Table of volume per atom and density for crystals that contain hydrogen

The volume per atom and density in the following table are calculated values. They were obtained with PBE in VASP for 15 crystals that contain hydrogen. The mean atomic mass follows from the formula of each crystal, so it is not a calculated result.

```
crystal	mean atomic mass (u)	volume per atom (Å³)	density (g/cm³)
Sm3H (Cmmm)	113.02	25.8	7.28
TmH (rock salt)	84.97	14.2	9.91
Cs2ZnH4 (Pnma)	47.89	22.1	3.60
BaH2 (P3m1)	46.45	22.4	3.44
ZrH (zinc blende)	46.12	13.4	5.70
Ti4HBr (P4/mmm)	45.40	16.4	4.60
Ba3H8 (Fm-3m)	38.19	21.9	2.90
NbH2 (fluorite)	31.64	7.9	6.67
Ga2H3 (Pm-3m)	28.49	11.1	4.27
CaH (rock salt)	20.54	17.0	2.00
MgZrH4 (P4/mmm)	19.93	8.8	3.74
Mg3H2 (R-3c)	14.99	13.7	1.82
MgH2 (Cmme)	8.77	20.6	0.71
MgH2 (Cmc2_1)	8.77	9.8	1.49
LiH3 (Fm-3m)	2.49	5.1	0.81
```

Crystals with a higher mean atomic mass tend to have a higher density as well. Not every pair fits. Take Cs2ZnH4 (mean atomic mass 47.89 u, density 3.60 g/cm³) and NbH2 (mean atomic mass 31.64 u, density 6.67 g/cm³): Cs2ZnH4 has the higher mean atomic mass, yet its density is lower. Cs2ZnH4 is less dense than NbH2 although its atoms are heavier. The reason is that they take up more room, 22.1 Å³ per atom against 7.9 Å³, and density is the mean atomic mass divided by the volume per atom. The tendency is broken once more by BaH2 and Ga2H3. Although the mean atomic mass of BaH2 is higher (46.45 u against 28.49 u), the density of BaH2 is lower, with 3.44 g/cm³ against 4.27 g/cm³. Because density equals the mean atomic mass divided by the volume per atom, BaH2 can be less dense than Ga2H3 despite its heavier atoms. Its volume per atom is 22.4 Å³, against 11.1 Å³ for Ga2H3.